### Mean nearest-neighbour distance and band gap of single layers from calculation

Using Quantum ESPRESSO 7.5, we computed the mean nearest-neighbour distance and band gap of 9 single layers at the AM05 level. The results are listed in the table.

| crystal | mean nearest-neighbour distance (Å) | band gap (eV) |
|---|---|---|
| PtSe2 | 2.4939 | 1.44 |
| GaBCO | 1.7549 | 1.36 |
| MoTe2 | 2.7048 | 1.21 |
| InBCO | 1.8771 | 0.73 |
| HfSnS4 | 2.5403 | 0.27 |
| ZrSnS4 | 2.5487 | 0.22 |
| TiTe2 | 2.7481 | 0.00 |
| Cu2TeSe | 2.4226 | 0.00 |
| TiSnS4 | 2.4594 | 0.00 |

The mean nearest-neighbour distance does not follow the band gap in any clear way across the table. Averaged over the 3 crystals that contain sulfur, the band gap is 0.16 eV, against 0.79 eV for the others.